### A table of mean nearest-neighbour distance, band gap and density for crystals that contain oxygen

The values in the table below are the mean nearest-neighbour distance, band gap and density of 8 crystals that contain oxygen, calculated with HSE03+SOC using the unnamed code. The column with the mean atomic mass needs no calculation, as it is fixed by the formula.

<table>
<tr><th>crystal</th><th>mean nearest-neighbour distance (Å)</th><th>band gap (eV)</th><th>density (g/cm³)</th><th>mean atomic mass (u)</th></tr>
<tr><td>BaScO3 (cubic perovskite)</td><td>2.260</td><td>0.00</td><td>5.26</td><td>46.1</td></tr>
<tr><td>Y2SeO2 (I4/mmm)</td><td>2.428</td><td>2.75</td><td>5.45</td><td>57.8</td></tr>
<tr><td>BeCu3O4 (P-43m)</td><td>1.745</td><td>0.00</td><td>5.52</td><td>33.0</td></tr>
<tr><td>BaNbO3 (cubic perovskite)</td><td>2.210</td><td>0.00</td><td>6.79</td><td>55.6</td></tr>
<tr><td>YBiSeO2 (Cmcm)</td><td>2.461</td><td>1.87</td><td>7.59</td><td>81.8</td></tr>
<tr><td>YBi3Se2O4 (Amm2)</td><td>2.450</td><td>1.30</td><td>8.53</td><td>93.8</td></tr>
<tr><td>BaTaO3 (cubic perovskite)</td><td>2.210</td><td>0.00</td><td>8.94</td><td>73.3</td></tr>
<tr><td>Bi2SeO2 (I4/mmm)</td><td>2.508</td><td>0.74</td><td>9.51</td><td>105.8</td></tr>
</table>

Of all the crystals in the table, Bi2SeO2 has the highest density, at 9.51 g/cm³, while BaScO3 has the lowest, at 5.26 g/cm³. The density and the mean atomic mass broadly go together here, so that a higher density usually comes with a higher mean atomic mass. BeCu3O4 and BaScO3 go against the trend. With a density of 5.52 g/cm³, BeCu3O4 lies above BaScO3 at 5.26 g/cm³, while its mean atomic mass is lower, at 33.0 u against 46.1 u. BaScO3 has the heavier atoms, yet it is less dense than BeCu3O4. This follows from its larger volume per atom, 14.5 Å³ against 9.9 Å³, since density is simply mean atomic mass over volume per atom. The mean density is 8.54 g/cm³ for the 3 crystals that contain bismuth and 6.39 g/cm³ for all the others.